## Calculated maximum shift of a host atom and outward shift of the neighbours across point defects in crystals that contain tin

For 9 point defects in crystals that contain tin, we calculate the maximum shift of a host atom and outward shift of the neighbours with PET-OMat-S, running the calculations in UPET, and collect the results in the table below.

| crystal | crystal structure | defect | max. shift of a host atom (Å) | mean outward shift of neighbours (Å) |
|---|---|---|---|---|
| Si7Sn | Pm | Si vacancy (site 5 of 14), cell of 31 atoms | 2.203 | -0.445 |
| Si6Ge3Sn | R3m | Si vacancy (site 6 of 6), cell of 29 atoms | 2.012 | -0.570 |
| Si4Ge3Sn | Cm | Si vacancy (next to 3 Si and 1 Sn), cell of 31 atoms | 1.907 | -0.434 |
| ZnCdGeSnO6 | R3 | Ge vacancy, cell of 39 atoms | 0.946 | 0.552 |
| SnSe2 | – | Sn-on-Se antisite, sheet, cell of 36 atoms | 0.724 | 0.180 |
| Si3Sn | R-3m | Si vacancy (next to 4 Si), cell of 31 atoms | 0.508 | -0.193 |
| Li7Sn2 | Cmmm | Sn-on-Li antisite (site 1 of 6), cell of 36 atoms | 0.279 | 0.132 |
| CuSn | NiAs type | Sn-on-Cu antisite, cell of 32 atoms | 0.257 | 0.208 |
| Si5SnC6 | P3m1 | Si vacancy (site 2 of 5), cell of 47 atoms | 0.246 | 0.226 |

- Sort the crystals by maximum shift of a host atom, and their outward shifts of the neighbours mostly run the other way.
- With a maximum shift of a host atom of 0.946 Å, the Ge vacancy in ZnCdGeSnO6 outranks the Sn-on-Li antisite in Li7Sn2 at 0.279 Å. Its outward shift of the neighbours, however, comes out larger: 0.552 Å for the Ge vacancy in ZnCdGeSnO6 against 0.132 Å for the Sn-on-Li antisite in Li7Sn2.
- The 3 crystals that contain germanium have a mean maximum shift of a host atom of 1.622 Å, while the others average 0.703 Å.
- The largest maximum shift of a host atom belongs to the Si vacancy in Si7Sn (2.203 Å) and the smallest to the Si vacancy in Si5SnC6 (0.246 Å).